### Worked example: mean nearest-neighbour distance and effective electron mass of crystals that contain aluminium

The table lists the mean nearest-neighbour distance and effective electron mass of 13 crystals that contain aluminium. All values were calculated with PBE in the unnamed plane-wave code.

| crystal | structure | mean nearest-neighbour distance (Å) | electron mass (mₑ) |
|---|---|---|---|
| Al2SbAs | Cm | 2.54 | 0.11 |
| GaAlAs2 | Cm | 2.48 | 0.07 |
| Al2Ga4As3P3 | Cm | 2.41 | 0.17 |
| AlP | zinc blende | 2.38 | 0.33 |
| Sr6AlGaN6 | P-6 | 2.17 | 0.19 |
| ScAlN2 | R-3m | 2.13 | 0.36 |
| Sr4AlSbO8 | C2/m | 2.12 | 0.48 |
| AlInO3 | R32 | 1.99 | 0.25 |
| LaAl2BiO6 | P-3m1 | 1.98 | 0.47 |
| Mg5ZnAl3GaO12 | Cm | 1.94 | 0.32 |
| ScAlGa6O12 | P1 | 1.88 | 0.29 |
| Be2AlGa3O8 | Pm | 1.74 | 0.38 |
| Al2SiGeO7 | Cm | 1.71 | 0.45 |

The effective electron mass and the mean nearest-neighbour distance mostly move in opposite ways. A crystal with a larger effective electron mass usually has a smaller mean nearest-neighbour distance. Not every pair follows the trend. Take Sr4AlSbO8 and ScAlGa6O12, with an effective electron mass of 0.48 mₑ and 0.29 mₑ. The mean nearest-neighbour distance values are 2.12 Å and 1.88 Å. So the mean nearest-neighbour distance of Sr4AlSbO8 is larger, against the trend.